Each row gives the calculated Poisson's ratio, band gap and elastic constant C13 for one of 6 crystals of space group P-3m1 that contain oxygen. The calculations used PBE, run in VASP 6.6.1.

```
crystal    Poisson's ratio  band gap (eV)  C13 (GPa)
NaLiV2O4              0.22          0.809         44
NaLiTa2O4             0.23          1.607         48
NaLiNb2O4             0.23          1.530         44
ScInCu2O4             0.36          0.629         95
Gd2O3                 0.36          2.943         90
LuYO3                 0.37          4.220         98
```

The highest Poisson's ratio in the table belongs to LuYO3 (0.37), the lowest to NaLiV2O4 (0.22). A higher Poisson's ratio generally goes with a higher elastic constant C13. The 3 crystals that contain sodium have a mean Poisson's ratio of 0.23, against 0.36 for the others.